## Computed density of states near the Fermi level and work function of selected films that contain titanium

The table below lists the density of states near the Fermi level and work function of 12 films that contain titanium. All values were calculated with PBE in CP2K 2026.2. The crystal structures used here had been relaxed beforehand with PBEsol.

| crystal | crystal structure | film | DOS within 0.2 eV of the Fermi level (states/eV per atom) | work function (eV) |
|---|---|---|---|---|
| TiIrO4(010) | Cmmm | 6.5 Å | 0.6 | 6.045 |
| TiIrSi2(010) | P2_1/m | 8.0 Å | 0.6 | 4.921 |
| ZrTi2NbN4(11-20) | R3m | 7.7 Å | 0.5 | 3.088 |
| Ti3CN2(001) | I4/mmm | 19.1 Å | 0.3 | 2.979 |
| TiNbC2(10-10) | R-3m | 3.6 Å | 0.4 | 3.671 |
| TiAl2Ag(110) | P4/mmm | 6.1 Å | 0.9 | 4.169 |
| TiPd3(111) | Cu3Au type | 8.9 Å | 0.5 | 4.796 |
| ZrTiSi4(110) | F222 | 8.5 Å | 0.6 | 4.020 |
| TiWC(11-20) | P3m1 | 7.5 Å | 0.8 | 3.614 |
| TiNiSi2(100) | Pmmn | 5.8 Å | 0.5 | 4.668 |
| TiSi(001) | Pnma | 5.0 Å | 1.2 | 4.391 |
| Ti3O2(10-11) | R-3c | 8.4 Å | 0.6 | 2.760 |

The density of states near the Fermi level does not follow the work function in any obvious way here. Although the work function of TiNbC2(10-10) (3.671 eV) is close to that of TiWC(11-20) (3.614 eV), the two differ clearly in density of states near the Fermi level, with 0.4 states/eV per atom and 0.8 states/eV per atom. The largest work function in the table belongs to TiIrO4(010), with 6.045 eV, and the smallest work function to Ti3O2(10-11), with 2.760 eV.